**Results for crystals that contain zirconium: formation energy and mean nearest-neighbour distance**

Calculations were carried out with SevenNet 0.13.0 at the SevenNet-l3i5 level for 17 crystals that contain zirconium. The formation energy and mean nearest-neighbour distance obtained are listed below.

\begin{tabular}{lrrr}
\hline
crystal & structure & formation energy (eV/atom) & mean nearest-neighbour distance (Å) \\
\hline
ZrTi3Si8 & Amm2 & -0.5974 & 2.517 \\
ZrPt3Si4 & Pm & -0.6554 & 2.490 \\
Zr5SiSn3 & P6\_3/mcm & -0.7190 & 2.852 \\
ZrNbC2 & R-3m & -0.7292 & 2.287 \\
Zr4H7O & P-43m & -0.7551 & 2.111 \\
ZrTa2CN2 & Cm & -0.8971 & 2.122 \\
ZrHf2C3 & P-3m1 & -0.9516 & 2.332 \\
ZrHf3Se8 & Cmmm & -1.0551 & 2.812 \\
Zr2CO & P4/mmm & -1.6560 & 2.304 \\
Zr3GeO8 & Pmmm & -2.6865 & 2.155 \\
ZrHf2SnO8 & R3m & -2.8885 & 2.200 \\
ZrHfNbAlO8 & I-4 & -3.0507 & 1.913 \\
Sr2ZrO4 & Pbam & -3.0725 & 2.248 \\
ZrHf2SiO8 & Pm & -3.0859 & 1.903 \\
ZrHfTi2O8 & I-4 & -3.2165 & 1.909 \\
Zr3TiO8 & C222 & -3.2440 & 2.033 \\
Zr4HfO10 & R-3m & -3.3155 & 2.215 \\
\hline
\end{tabular}

Among the crystals listed, the formation energy is highest for ZrTi3Si8, at −0.5974 eV/atom, and lowest for Zr4HfO10, at −3.3155 eV/atom. A tendency is observed for the formation energy to be higher where the mean nearest-neighbour distance is larger.

A departure from this tendency is seen for Sr2ZrO4 and Zr4H7O. Although the mean nearest-neighbour distance of Sr2ZrO4 (2.248 Å) is larger than that of Zr4H7O (2.111 Å), its formation energy is lower, at −3.0725 eV/atom against −0.7551 eV/atom. For Zr4HfO10 relative to ZrHfNbAlO8, too, the tendency is not observed. With 2.215 Å against 1.913 Å, the mean nearest-neighbour distance of Zr4HfO10 is larger, whereas its formation energy of −3.3155 eV/atom is lower than the value of −3.0507 eV/atom found for ZrHfNbAlO8. For ZrTa2CN2 and Zr3GeO8, the mean nearest-neighbour distance is nearly identical (2.122 Å and 2.155 Å), but the formation energy differs markedly (−0.8971 eV/atom and −2.6865 eV/atom).